Using the unnamed code with PBEsol, we computed the volume per atom and density of 11 crystals of space group I4/mmm. The table gives the values. The mean atomic mass was not a result of the calculations. It follows from the formula.

```
crystal  volume per atom (Å³)  mean atomic mass (u)  density (g/cm³)
K                       70.20                 39.10              0.9
Sr4P2O                  25.60                 61.20              4.0
Y                       30.92                 88.91              4.8
KFe2As2                 18.79                 60.13              5.3
Zn                      14.46                 65.38              7.5
CuSn3                   22.53                104.92              7.7
Ba2Os                   31.14                154.96              8.3
WSi2                    13.36                 80.00              9.9
WGe2                    14.92                109.70             12.2
WC2                      9.01                 69.29             12.8
Ta3Cu                   16.37                151.60             15.4
```

On the whole, the density tended to be lower where the volume per atom was larger. An exception to this was found in Ba2Os compared with KFe2As2: 31.14 Å³ against 18.79 Å³ for the volume per atom, which is larger for Ba2Os, but 8.3 g/cm³ against 5.3 g/cm³ for the density, which is higher for Ba2Os. Ba2Os was denser than KFe2As2 even though its atoms took up more room. Its atoms were heavier, with a mean mass of 154.96 u against 60.13 u, and that accounted for the difference. Taking only the 3 crystals that contain tungsten gave a mean volume per atom of 12.43 Å³. The other crystals averaged 28.75 Å³.